A comparison of gap between filled and empty levels and maximum shift of a host atom across point defects in crystals that contain selenium

This table summarises the gap between filled and empty levels and maximum shift of a host atom of 9 point defects in crystals that contain selenium. The values are not measured but were calculated with PBE+D3(BJ) in SIESTA.

| crystal | crystal structure | defect | gap between filled and empty levels (eV) | max. shift of a host atom (Å) |
|---|---|---|---|---|
| Zn3SeS2 | C222_1 | Se-on-S antisite (site 2 of 2), cell of 24 atoms | 1.944 | 0.09 |
| Mg3HgSeS3 | Pm | Hg vacancy, cell of 31 atoms | 1.134 | 0.83 |
| Zn6SeS5 | P3m1 | Se interstitial, cell of 37 atoms | 1.110 | 1.14 |
| GeAsSe | – | Se-on-Ge antisite (site 1 of 2), sheet, cell of 24 atoms | 0.860 | 0.52 |
| Cd5HgSeS5 | P3m1 | S vacancy (site 2 of 5), cell of 35 atoms | 0.848 | 1.17 |
| Sn2Se3S | P3m1 | S-on-Se antisite (site 1 of 3), cell of 24 atoms | 0.406 | 0.05 |
| Bi3SbTe4Se2 | R3m | Se vacancy (site 1 of 2), cell of 29 atoms | 0.186 | 0.18 |
| Hg3Te2Se | P3m1 | H interstitial, cell of 25 atoms | 0.000 | 1.05 |
| Se | P3_121 | Li interstitial, −1% biaxial strain in the (0001) plane, cell of 28 atoms | 0.000 | 0.26 |

Of the crystals listed, the S vacancy in Cd5HgSeS5 has the largest maximum shift of a host atom, at 1.17 Å, and the S-on-Se antisite in Sn2Se3S the smallest maximum shift of a host atom, at 0.05 Å. The table offers no clear connection between the gap between filled and empty levels of a crystal and its maximum shift of a host atom. Separating out the 3 crystals that contain mercury gives a mean maximum shift of a host atom of 1.02 Å for this group and 0.37 Å for the others.